**Computed distance to the site's neighbours, substitution energy and change in volume per atom across chlorine-doped crystals**

Here are distance to the site's neighbours, substitution energy and change in volume per atom for 10 chlorine-doped crystals. Every value was calculated with PBEsol, using VASP.

| crystal | crystal structure | defect | mean distance to neighbours (Å) | substitution energy (eV) | change in volume (%) |
|---|---|---|---|---|---|
| InCuO2 | R-3m | Cl-doped, cell of 28 atoms | 2.025 | 2.63 | 4.549 |
| SrTiO3 | P4/mbm | Cl-doped, cell of 30 atoms | 2.345 | 3.53 | 4.347 |
| MgZnO2 | R-3m | Cl-doped, +2.4% biaxial strain in the (0001) plane, cell of 28 atoms | 2.420 | 4.60 | 3.887 |
| HfTi3O8 | C222 | Cl-doped, cell of 36 atoms | 2.429 | 3.10 | 2.083 |
| ZrHf2TiN4 | Pmmm | Cl-doped, cell of 32 atoms | 2.467 | 4.57 | 3.261 |
| PbO2 | rutile | Cl-doped, cell of 24 atoms | 2.602 | 0.60 | 4.948 |
| BaIr2B2 | I4/mmm | Cl-doped, cell of 25 atoms | 2.711 | 0.09 | 2.852 |
| ZrSiS | P4/nmm | Cl-doped, cell of 24 atoms | 2.728 | 0.86 | 0.507 |
| Sn2TeS3 | R-3m | Cl-doped, cell of 24 atoms | 2.809 | -1.19 | -1.665 |
| NaInS2 | R-3m | Cl-doped, cell of 28 atoms | 2.865 | -0.04 | 1.242 |

Mostly, the crystals with a larger distance to the site's neighbours show a smaller change in volume per atom. Cl-doped PbO2 goes against this: its distance to the site's neighbours is larger than that of Cl-doped MgZnO2 (2.602 Å against 2.420 Å), yet its change in volume per atom is larger, 4.948 % against 3.887 %. Splitting the table, the 3 crystals that contain sulfur average 0.028 % in change in volume per atom, and the others 3.704 %. Cl-doped PbO2 has the largest change in volume per atom here (4.948 %), and Cl-doped Sn2TeS3 the smallest (-1.665 %). Each defect is neutral, and the energies assume atoms are exchanged with the pure elements.